This table covers 16 point defects in crystals that contain germanium. For each crystal it gives the defect formation energy and maximum shift of a host atom. The values come from calculations with SevenNet-0+D3(BJ) in SevenNet 0.13.0.

```
crystal     crystal structure                                                                               defect  defect formation energy (eV)  max. shift of a host atom (Å)
ZrHfGe2O8                 I-4                                    Zr-on-Ge antisite (site 2 of 2), cell of 24 atoms                        -4.112                            0.2
SiGe3N4O2                  P1                                    Si-on-Ge antisite (site 1 of 3), cell of 30 atoms                        -2.688                            0.2
K4PtGeF12               P-3m1                                                     H interstitial, cell of 37 atoms                        -0.608                            0.5
Si7Ge8Sn                F-43m                                    Ge-on-Si antisite (site 1 of 2), cell of 32 atoms                        -0.018                            0.0
GeS2                     Ibam            H interstitial, −2.4% biaxial strain in the (001) plane, cell of 37 atoms                         0.028                            0.3
GeSn3Se4S4              P-3m1                                                    Ge interstitial, cell of 37 atoms                         0.112                            0.4
HfSi4GeN8                 I-4                                                     H interstitial, cell of 29 atoms                         0.201                            0.2
SiGe                       Cm  Ge vacancy (site 3 of 4), −2% biaxial strain in the (11-20) plane, cell of 31 atoms                         1.056                            0.4
Ge3N4                  P6_3/m                                            N vacancy (site 1 of 2), cell of 27 atoms                         2.366                            0.2
Si5GeN8                   I-4                                    Ge-on-Si antisite (site 1 of 2), cell of 28 atoms                         2.435                            0.1
TiGeO4                 I4_1/a                                                          O vacancy, cell of 23 atoms                         3.606                            0.4
Ba2ZnGe2O7            P-42_1m                                           O vacancy (next to 1 Ge), cell of 23 atoms                         3.684                            0.2
SiGeO4                 P2_1/c                                  O vacancy (next to 1 Ge and 2 Si), cell of 35 atoms                         5.701                            0.3
Hf2SiGeO8                 I-4                                    Ge-on-Hf antisite (site 1 of 2), cell of 24 atoms                         7.680                            0.2
Si2Ge3SnN8                 Pm                                           Ge vacancy (site 2 of 3), cell of 27 atoms                         8.750                            0.2
Si2GeN4                P2_1/m                                                         Ge vacancy, cell of 27 atoms                         9.095                            0.1
```

The defect formation energy ranges from -4.112 eV for the Zr-on-Ge antisite in ZrHfGe2O8 to 9.095 eV for the Ge vacancy in Si2GeN4. Compare the defect formation energy with the maximum shift of a host atom. No clear pattern appears. We consider neutral defects only. The defect energies refer to exchange of atoms with the pure elements.